### Tabulated longitudinal speed of sound, Young's modulus and elastic constant C12 of crystals of space group P6_3mc

The following table contains calculated values of the longitudinal speed of sound, Young's modulus and elastic constant C12 for 7 crystals of space group P6_3mc. The calculations were performed in SevenNet 0.13.0 with SevenNet-l3i5.

\begin{tabular}{lrrr}
\hline
crystal & longitudinal speed of sound (km/s) & Young's modulus (GPa) & C12 (GPa) \\
\hline
TiSiC2 & 8.30 & 151.42 & 108 \\
MoSiC2 & 8.19 & 178.06 & 202 \\
ZrSiC2 & 6.88 & 121.51 & 107 \\
Ga2InP3 & 5.08 & 87.59 & 38 \\
CdO & 4.51 & 56.25 & 93 \\
Ga2InAs3 & 4.11 & 67.27 & 34 \\
LaAuPb & 2.79 & 47.41 & 73 \\
\hline
\end{tabular}

The data indicate that longitudinal speed of sound and elastic constant C12 tend to increase together. A higher longitudinal speed of sound is mostly accompanied by a higher elastic constant C12. The tendency is not followed by TiSiC2 and MoSiC2. Here TiSiC2 has the higher longitudinal speed of sound, 8.30 km/s compared with 8.19 km/s, while its elastic constant C12 of 108 GPa is lower than the value of 202 GPa for MoSiC2.